## How crystals that contain sulfur compare: band gap, effective hole mass and effective electron mass

Here are 6 crystals that contain sulfur with their band gap, effective hole mass and effective electron mass. None of these numbers were measured. They come from MS2 calculations run in GPAW. These calculations start from structures that were already relaxed with r2SCAN. The mean atomic mass is bookkeeping. It follows from the formula of each crystal.

```
crystal      structure  band gap (eV)  hole mass (mₑ)  electron mass (mₑ)  mean atomic mass (u)
FeS2              Pnnm           1.68           0.936                0.83                 39.99
LuAlGa2S6           R3           1.52           0.960                0.24                 53.38
Rb2Pt3Se2S2       Fmm2           1.43           0.993                0.79                108.69
Rb2Pt3Se2S2       Cmmm           1.41           1.182                0.83                108.69
Ag3SBr             R32           0.54           1.270                0.20                 87.11
Sc2GaInS6           R3           1.98           1.747                0.50                 46.68
```

Crystals with a larger band gap mostly have a lower mean atomic mass. The rule is not strict, though. The tendency does not hold for Rb2Pt3Se2S2 (Fmm2) and Ag3SBr. With 1.43 eV against 0.54 eV, Rb2Pt3Se2S2 (Fmm2) has the larger band gap, but with 108.69 u against 87.11 u, its mean atomic mass is higher. The band gap ranges from 0.54 eV for Ag3SBr up to 1.98 eV for Sc2GaInS6.